For this report I calculated the outward shift of the neighbours and defect formation energy of 7 point defects in crystals that contain phosphorus with MACE-MPA-0, using MACE, and the results are collected in the table.

\begin{tabular}{lrrrr}
\hline
crystal & crystal structure & defect & mean outward shift of neighbours (Å) & defect formation energy (eV) \\
\hline
Al4AsP3 & P-43m & As-on-P antisite, cell of 32 atoms & 0.07 & 0.308 \\
B2PN & P3m1 & B vacancy (4-fold site), cell of 35 atoms & 0.19 & 0.748 \\
Ga4AsP3 & Amm2 & Ga-on-P antisite (site 1 of 2), cell of 32 atoms & 0.04 & 1.530 \\
AlInSbP & P3m1 & P-on-Al antisite, cell of 36 atoms & -0.06 & 1.584 \\
In3As2P & P3m1 & P-on-In antisite (next to 4 As), cell of 24 atoms & -0.12 & 1.872 \\
Al3In4As2P5 & R3m & As vacancy (next to 3 Al and 1 In), cell of 41 atoms & -0.41 & 3.137 \\
Al8As5P3 & Cm & Al vacancy (site 5 of 8), cell of 31 atoms & -0.17 & 3.818 \\
\hline
\end{tabular}

At the top of the range for outward shift of the neighbours is the B vacancy in B2PN with 0.19 Å, and at the bottom is the As vacancy in Al3In4As2P5 with -0.41 Å. As far as I can see, the defect formation energy tends to be lower where the outward shift of the neighbours is larger, with some exceptions. I noticed at least one case that does not fit. With 0.19 Å, the outward shift of the neighbours of the B vacancy in B2PN is larger than the 0.07 Å of the As-on-P antisite in Al4AsP3, but the defect formation energy of the B vacancy in B2PN is higher, at 0.748 eV against 0.308 eV. The 3 crystals that contain indium have a mean outward shift of the neighbours of -0.20 Å, while the others have a mean of 0.03 Å.

The defects are neutral, and their energies are for atoms exchanged with the pure elements.